Results for crystals of three elements: density of states near the Fermi level and Fermi velocity

We calculate the density of states near the Fermi level and Fermi velocity of 15 crystals of three elements with AM05, using SIESTA, and collect the results in the table below. Before these calculations, we relax the crystal structures with PBEsol. The column for the mean atomic mass follows from each formula and needs no calculation.

```
crystal,DOS within 0.2 eV of the Fermi level (states/eV per atom),mean Fermi velocity (×10⁵ m/s),mean atomic mass (u)
In2AsN (P3m1),0.18,4.00,79.6
TaNbB2 (Amm2),0.22,6.15,73.9
Li2GaAu (F-43m),0.29,10.51,70.1
TaNbN (P3m1),0.37,6.61,96.0
TaNbSi2 (Pmm2),0.37,6.44,82.5
ZrNbN2 (P-6m2),0.38,4.39,53.0
InAgBi (Imm2),0.43,9.47,143.9
TiTaSi2 (Pmm2),0.55,4.99,71.2
ZrWC2 (P-6m2),0.64,3.14,74.8
TiNbN2 (P-3m1),0.68,3.06,42.2
ZrTiNi2 (Pm),0.74,2.34,64.1
ZrTaW2 (P2/m),1.08,4.44,160.0
TiTaW2 (P2/m),1.14,3.90,149.1
LuRu2Sn (Heusler),1.18,2.67,124.0
Co2WSi (Heusler),1.43,2.01,82.4
```

- The table shows a tendency for the density of states near the Fermi level to decrease as the Fermi velocity increases.
- InAgBi departs from this tendency. Its Fermi velocity is higher than that of In2AsN (9.47 ×10⁵ m/s against 4.00 ×10⁵ m/s), but its density of states near the Fermi level is higher (0.43 states/eV per atom against 0.18 states/eV per atom).
- The Fermi velocity barely separates ZrNbN2 (4.39 ×10⁵ m/s) from ZrTaW2 (4.44 ×10⁵ m/s), while the density of states near the Fermi level does: 0.38 states/eV per atom against 1.08 states/eV per atom.
- The Fermi velocity spans from 2.01 ×10⁵ m/s for Co2WSi to 10.51 ×10⁵ m/s for Li2GaAu.